Calculations with r2SCAN in VASP were carried out for 11 films that contain oxygen, and the resulting ionisation energy, electron affinity and band gap are collected below. Structures relaxed previously with PBE were used for these calculations.

| crystal | crystal structure | film | ionisation energy (eV) | electron affinity (eV) | band gap (eV) |
|---|---|---|---|---|---|
| ZnO(110) | rock salt | 10.7 Å | 5.209 | 4.9 | 0.3 |
| CaMnO3(100) | Pnma | 10.7 Å | 6.091 | 5.5 | 0.6 |
| CdPdO2(110) | Pmna | 7.0 Å | 5.378 | 4.7 | 0.6 |
| HfSiO4(110) | F-43m | 8.7 Å | 6.022 | 5.0 | 1.0 |
| Sr2MgWO6(100) | I4/m | 8.4 Å | 5.510 | 3.4 | 2.1 |
| NaSbO3(10-11) | R-3 | 13.5 Å | 6.652 | 4.4 | 2.3 |
| MgO(110) | rock salt | 6.0 Å | 4.946 | 2.4 | 2.5 |
| PbSb2O6(11-20) | P-31m | 8.1 Å | 7.523 | 4.9 | 2.7 |
| HfO2(001) | I4_1/amd | 5.3 Å | 6.123 | 1.8 | 4.3 |
| Lu2O3(0001) | P-3m1 | 17.3 Å | 6.925 | 2.4 | 4.6 |
| ZrO2(100) | P4_2/mnm | 4.9 Å | 7.921 | 3.2 | 4.7 |

Values of the ionisation energy range from 4.946 eV for MgO(110) to 7.921 eV for ZrO2(100). The band gap and the ionisation energy tend to rise together, with a larger band gap usually accompanied by a higher ionisation energy. The tendency does not hold for MgO(110) compared with CaMnO3(100). With band gap values of 2.5 eV and 0.6 eV, their ionisation energies are 4.946 eV and 6.091 eV, so the ionisation energy of MgO(110) is lower.